Crystals that contain oxygen: calculated formation energy and effective electron mass

The table contains 7 crystals that contain oxygen. For each crystal it shows the formation energy and effective electron mass, calculated with PBE+rVV10L in VASP 6.6.1.

```
crystal    structure  formation energy (eV/atom)  electron mass (mₑ)
Ti2N2O        Cmc2_1                       -1.86                 1.0
SiCO4          F-43m                       -1.69                 0.6
Zr3GeO8         C2/m                       -2.98                 0.6
Hf3GeO8         C2/m                       -3.09                 0.5
Si3GeO8         C2/m                       -2.46                 0.4
Sr2TiPbO6       P4mm                       -2.45                 0.3
GeSn3O8         C2/m                       -1.71                 0.2
```

Among these crystals, the effective electron mass ranges from 0.2 mₑ for GeSn3O8 to 1.0 mₑ for Ti2N2O. For these crystals, the formation energy and the effective electron mass are not related in any obvious way. Although SiCO4 and GeSn3O8 are almost equal in formation energy (-1.69 eV/atom, -1.71 eV/atom), they differ clearly in effective electron mass (0.6 mₑ, 0.2 mₑ).